For 7 crystals of space group Pm, the densities of states near the Fermi level were calculated with LAK using VASP. The results are tabulated below. Before these runs, the structures had been relaxed using PBEsol. Mean atomic masses were taken from the formulas, not from the calculations.

\begin{tabular}{lrr}
\hline
crystal & DOS within 0.2 eV of the Fermi level (states/eV per atom) & mean atomic mass (u) \\
\hline
CrW3CN3 & 0.223 & 82.2 \\
LiAg5Sn2 & 0.238 & 98.0 \\
Hf2Ti2Si3Ge & 0.290 & 76.2 \\
Ni3PdGe4 & 0.290 & 71.6 \\
CoNiSiGe & 0.334 & 54.6 \\
Hf2Nb2Si3Ge & 0.458 & 87.5 \\
AuPt & 0.703 & 196.0 \\
\hline
\end{tabular}

Comparing the density of states near the Fermi level with the mean atomic mass gave no clear pattern for this set. The highest density of states near the Fermi level in the table was found for AuPt, at 0.703 states/eV per atom. The lowest density of states near the Fermi level was that of CrW3CN3, at 0.223 states/eV per atom.

Not all of these crystals have necessarily been made. Some exist only on paper, and the calculations did not decide the question.